This table collects the calculated work function and density of states near the Fermi level of 6 films that contain aluminium. All values come from MS2 calculations carried out in GPAW 26.7.0. The structures used had previously been relaxed with PBE.

```
crystal       crystal structure    film  work function (eV)  DOS within 0.2 eV of the Fermi level (states/eV per atom)
AlPt(110)                 P2_13  10.4 Å               4.675                                                        0.4
Al4CuPt(100)               I422   6.1 Å               4.459                                                        0.4
Al2Pd(111)         antifluorite  17.2 Å               4.146                                                        0.4
ZrAl3(100)               I4/mmm   4.0 Å               3.968                                                        0.6
ZrAl2(10-10)           P6_3/mmc  13.7 Å               3.822                                                        0.5
NaAlGe(100)              P4/nmm  10.5 Å               3.528                                                        0.2
```

There is no evident connection here between density of states near the Fermi level and work function.